The table lists effective electron mass, effective hole mass and mean nearest-neighbour distance for 10 crystals of space group R-3m, calculated with PBE+D3 in CP2K 2026.2.

<table>
<tr><th>crystal</th><th>electron mass (mₑ)</th><th>hole mass (mₑ)</th><th>mean nearest-neighbour distance (Å)</th></tr>
<tr><td>LiAgH2</td><td>0.166</td><td>0.17</td><td>1.766</td></tr>
<tr><td>MgGa2N2</td><td>0.160</td><td>0.30</td><td>2.078</td></tr>
<tr><td>LiSbSe2</td><td>0.166</td><td>0.67</td><td>2.826</td></tr>
<tr><td>SrCaI2F2</td><td>0.791</td><td>0.68</td><td>2.809</td></tr>
<tr><td>MgAl2N2</td><td>0.295</td><td>0.68</td><td>2.008</td></tr>
<tr><td>Al4C3</td><td>0.340</td><td>0.79</td><td>1.960</td></tr>
<tr><td>LiSbS2</td><td>0.266</td><td>0.79</td><td>2.709</td></tr>
<tr><td>SrPbI2F2</td><td>1.410</td><td>1.34</td><td>2.885</td></tr>
<tr><td>K4HgAs2</td><td>0.255</td><td>1.75</td><td>3.013</td></tr>
<tr><td>K4CdAs2</td><td>0.233</td><td>1.77</td><td>3.009</td></tr>
</table>

The mean nearest-neighbour distance is largest for K4HgAs2, at 3.013 Å, and smallest for LiAgH2, at 1.766 Å. Crystals with a larger mean nearest-neighbour distance mostly have a larger effective hole mass as well. Compare LiSbSe2 with Al4C3. With 2.826 Å, LiSbSe2 has the larger mean nearest-neighbour distance (against 1.960 Å), yet its effective hole mass of 0.67 mₑ is smaller than the 0.79 mₑ of Al4C3.